Below are 13 crystals that contain tantalum with their minimum optical phonon frequency and Poisson's ratio. Every value comes from an LDA calculation in the unnamed code.

```json
[
  {"crystal": "TaPt3", "structure": "Cu3Au type", "min. optical phonon at Γ (cm⁻¹)": 106.34, "Poisson's ratio": 0.372},
  {"crystal": "TaCu", "structure": "WC type", "min. optical phonon at Γ (cm⁻¹)": 116.20, "Poisson's ratio": 0.371},
  {"crystal": "NaTaNbCuO6", "structure": "R3", "min. optical phonon at Γ (cm⁻¹)": 80.47, "Poisson's ratio": 0.363},
  {"crystal": "LuTaO4", "structure": "Pc", "min. optical phonon at Γ (cm⁻¹)": 91.48, "Poisson's ratio": 0.313},
  {"crystal": "TiTaAl2", "structure": "C2/m", "min. optical phonon at Γ (cm⁻¹)": 97.55, "Poisson's ratio": 0.289},
  {"crystal": "KNaTaNbO6", "structure": "R3", "min. optical phonon at Γ (cm⁻¹)": 52.07, "Poisson's ratio": 0.279},
  {"crystal": "Na2TaNbO6", "structure": "P4/mmm", "min. optical phonon at Γ (cm⁻¹)": -145.33, "Poisson's ratio": 0.270},
  {"crystal": "Ta2WN3", "structure": "R32", "min. optical phonon at Γ (cm⁻¹)": 178.38, "Poisson's ratio": 0.257},
  {"crystal": "NaLiTaNbO6", "structure": "R3", "min. optical phonon at Γ (cm⁻¹)": 134.05, "Poisson's ratio": 0.245},
  {"crystal": "Rb2TaNbO6", "structure": "P4/mmm", "min. optical phonon at Γ (cm⁻¹)": -183.33, "Poisson's ratio": 0.236},
  {"crystal": "Cs2TaNbO6", "structure": "P4/mmm", "min. optical phonon at Γ (cm⁻¹)": -308.57, "Poisson's ratio": 0.235},
  {"crystal": "Ta2VN3", "structure": "R32", "min. optical phonon at Γ (cm⁻¹)": 234.05, "Poisson's ratio": 0.222},
  {"crystal": "Ta2NbN3", "structure": "R32", "min. optical phonon at Γ (cm⁻¹)": 224.51, "Poisson's ratio": 0.220}
]
```

TaPt3 has the highest Poisson's ratio in the table, 0.372, and Ta2NbN3 has the lowest, at 0.220. Knowing the Poisson's ratio of a crystal here says little about its minimum optical phonon frequency.

The table lists imaginary phonon frequencies as negative numbers. Any such value shows that the structure is unstable in this form.